Minimum optical phonon frequency and bulk modulus across crystals of space group Cmmm

The table lists minimum optical phonon frequency and bulk modulus for 13 crystals of space group Cmmm, calculated with MACE-MPA-0 in MACE 0.3.16.

| crystal | min. optical phonon at Γ (cm⁻¹) | bulk modulus (GPa) |
|---|---|---|
| PtOsO4 | 99.3 | 193.79 |
| Cr4AlGaB4 | 141.1 | 221.08 |
| Co3Ni2Pd5 | 91.5 | 176.54 |
| Ta5NbC6 | 114.0 | 377.27 |
| Sc2AlGa | -74.3 | 75.56 |
| Ta3AlC4 | 83.9 | 319.54 |
| Ba2CaNb3O9 | -122.7 | 164.92 |
| In3CoNi2 | 48.1 | 89.69 |
| ZrTiS2O2 | -265.5 | 104.69 |
| Co3RuSi8 | 61.6 | 173.12 |
| CrPbO4 | 70.1 | 145.17 |
| CaZnO2 | 67.0 | 83.21 |
| TaMo | 160.0 | 256.38 |

In most cases, the minimum optical phonon frequency increases as the bulk modulus does. One exception is Ba2CaNb3O9 compared with CaZnO2: its bulk modulus is higher (164.92 GPa against 83.21 GPa), but its minimum optical phonon frequency is lower (-122.7 cm⁻¹ against 67.0 cm⁻¹). Where the table gives a negative phonon frequency, the frequency is imaginary and the structure is not stable in this form.